### Calculated values of band gaps for crystals that contain selenium

For 11 crystals that contain selenium I calculated the band gaps with HSE06@PBE, running the calculations in GPAW 26.7.0. The results are in the table that follows. For the structures themselves I relied on a prior relaxation with r2SCAN+D3(BJ). The mean atomic mass is not a result of the calculations. It follows from the formula.

| crystal | band gap (eV) | mean atomic mass (u) |
|---|---|---|
| Al2Ga2Se3S (P3m1) | 1.8 | 58 |
| GaSe (C2/m) | 1.4 | 74 |
| Mo4Se7S (R3m) | 1.3 | 81 |
| WMoSe4 (Pmma) | 1.3 | 99 |
| Al4TeSeS2 (P3m1) | 1.2 | 47 |
| InSe (P6_3/mmc) | 1.1 | 97 |
| SnSe2 (P6_3mc) | 1.1 | 92 |
| HgPbSe2 (R3m) | 1.0 | 141 |
| Ga8Te4Se3S (P3m1) | 0.8 | 84 |
| BiSbTe2Se (Cm) | 0.5 | 133 |
| BiSb3Te5Se (Cm) | 0.4 | 129 |

A larger band gap usually goes with a lower mean atomic mass here. WMoSe4 and Ga8Te4Se3S go against this: with 1.3 eV against 0.8 eV, WMoSe4 has the larger band gap, while its mean atomic mass (99 u) is higher than that of Ga8Te4Se3S (84 u). Of all the crystals here, Al2Ga2Se3S has the largest band gap (1.8 eV), while BiSb3Te5Se has the smallest (0.4 eV). Whether all of these crystals can be made is not something these calculations reveal, and some exist only on paper.